Calculations with PBEsol in VASP 6.6.1 gave the formation energy and density of states near the Fermi level of 9 crystals of three elements, which are listed here.

| crystal | structure | formation energy (eV/atom) | DOS within 0.2 eV of the Fermi level (states/eV per atom) |
|---|---|---|---|
| MgMnBi2 | P4/nmm | 0.13 | 0.64 |
| Ag2AuSb2 | Aea2 | 0.12 | 0.31 |
| NbSi4C5 | Imm2 | -0.04 | 0.21 |
| SrAl2Ga2 | Imm2 | -0.34 | 0.23 |
| TaSiGe | P4/mmm | -0.37 | 0.27 |
| Ta3MoSi2 | Fmm2 | -0.53 | 0.79 |
| HoScSb2 | R-3m | -0.94 | 4.55 |
| TiTaN2 | P3m1 | -1.17 | 0.71 |
| MnZnO2 | P-6m2 | -1.30 | 0.16 |

MgMnBi2 shows the highest formation energy, 0.13 eV/atom, while MnZnO2 shows the lowest formation energy, -1.30 eV/atom. In these data, the formation energy gives no clear indication of the density of states near the Fermi level.